# Crystals of space group P3m1, band gap and volume per atom

Below are band gap and volume per atom of 11 crystals of space group P3m1, calculated with BLYP using VASP 6.6.1. Mean atomic mass comes straight from the formula, not from the calculations.

| crystal | mean atomic mass (u) | band gap (eV) | volume per atom (Å³) |
|---|---|---|---|
| AlB2Sb3 | 69.0 | 0.000 | 23.267 |
| ZnSnN2 | 53.0 | 0.000 | 14.746 |
| ZrCuN2 | 45.7 | 0.000 | 12.666 |
| NiSnN2 | 51.4 | 0.000 | 13.864 |
| MgSnN2 | 42.8 | 0.000 | 14.961 |
| SiGe | 50.4 | 0.321 | 23.075 |
| B2PN | 16.7 | 1.101 | 9.111 |
| ZrCdN2 | 57.9 | 1.102 | 14.728 |
| ZrZnN2 | 46.2 | 2.124 | 12.983 |
| MgZrN2 | 35.9 | 2.237 | 13.184 |
| GaAlN2 | 31.2 | 2.596 | 11.525 |

Where the mean atomic mass is higher, the volume per atom is mostly larger as well. NiSnN2 and MgSnN2 go against this: NiSnN2 has the higher mean atomic mass (51.4 u vs 42.8 u), yet its volume per atom is smaller (13.864 Å³ vs 14.961 Å³). With almost equal mean atomic mass (51.4 u and 50.4 u), NiSnN2 and SiGe still differ clearly in volume per atom (13.864 Å³ and 23.075 Å³). With BLYP, calculated band gaps tend to come out below the measured values.